For 6 point defects in crystals that contain tin, the outward shift of the neighbours and maximum shift of a host atom were calculated with r2SCAN, using VASP 6.6.1, and are collected in the table that follows.

```
crystal      crystal structure                                               defect  mean outward shift of neighbours (Å)  max. shift of a host atom (Å)
Si5GeSn2                  Cmm2                         Ge vacancy, cell of 31 atoms                                  -0.2                            0.5
SnPb4TeSe4                 R3m           Pb vacancy (site 2 of 4), cell of 29 atoms                                   0.1                            0.3
SiSn                      Imm2           Si vacancy (site 1 of 3), cell of 29 atoms                                  -0.2                            0.4
Sn3TeSeS                  P3m1  Sn vacancy (next to 3 S and 3 Se), cell of 23 atoms                                   0.2                            0.4
Si5GeSn6                    Cm           Si vacancy (site 1 of 5), cell of 23 atoms                                  -0.5                            2.1
MgSn2Pb3Se6               P3m1           Se vacancy (site 5 of 6), cell of 35 atoms                                  -0.1                            0.2
```

The maximum shift of a host atom and the outward shift of the neighbours tend to move in opposite directions: where the maximum shift of a host atom is larger, the outward shift of the neighbours is mostly smaller. Consider, as a counterexample, the Sn vacancy in Sn3TeSeS and the Se vacancy in MgSn2Pb3Se6. The maximum shift of a host atom is 0.4 Å for the Sn vacancy in Sn3TeSeS and 0.2 Å for the Se vacancy in MgSn2Pb3Se6, whereas the outward shift of the neighbours is 0.2 Å and -0.1 Å, so the outward shift of the neighbours of the Sn vacancy in Sn3TeSeS is larger despite its larger maximum shift of a host atom. The maximum shift of a host atom is largest for the Si vacancy in Si5GeSn6, which reaches 2.1 Å, and smallest for the Se vacancy in MgSn2Pb3Se6, which has 0.2 Å. Grouping the table, we obtain a mean maximum shift of a host atom of 0.3 Å for the 3 crystals that contain selenium and of 1.0 Å for all others.